For 18 crystals of space group P3m1 that contain sulfur, the mean nearest-neighbour distance and Debye temperature were calculated with PET-OMat-S+D3(BJ) using UPET 0.3.1, and the results are collected in the table below.

| crystal | mean nearest-neighbour distance (Å) | elastic Debye temperature (K) |
|---|---|---|
| Cd3TeSeS | 2.642 | 172.0 |
| Hg2TeS | 2.633 | 116.6 |
| Zn3Cd3Te5S | 2.633 | 186.1 |
| Cd2TeS | 2.614 | 160.8 |
| Mg3Zn3Te5S | 2.606 | 206.0 |
| Mg3TeSeS | 2.550 | 224.0 |
| CdHgS2 | 2.547 | 180.2 |
| Cd2HgS3 | 2.543 | 193.1 |
| Zn3CdTe2SeS | 2.514 | 199.1 |
| Zn2Hg2TeSe2S | 2.501 | 176.0 |
| ZnHg2SeS2 | 2.482 | 187.1 |
| Zn6Te2Se3S | 2.455 | 246.7 |
| Zn2TeS | 2.413 | 244.4 |
| MgZn2Cd3S6 | 2.410 | 260.3 |
| Zn3TeS2 | 2.374 | 281.2 |
| Zn3HgS4 | 2.352 | 277.2 |
| Zn2BeSeS2 | 2.259 | 369.5 |
| Zn2BeS3 | 2.205 | 412.9 |

The mean nearest-neighbour distance and the Debye temperature broadly move in opposite directions: entries whose mean nearest-neighbour distance is larger mostly have a Debye temperature that is lower. An exception is Mg3Zn3Te5S compared with Zn2Hg2TeSe2S: although the mean nearest-neighbour distance of Mg3Zn3Te5S is larger (2.606 Å against 2.501 Å), its Debye temperature is higher (206.0 K against 176.0 K). The 12 crystals that contain zinc have a mean Debye temperature of 253.9 K, against 174.4 K for the rest.

These results do not establish that all the crystals listed can be made, and some of them exist only on paper.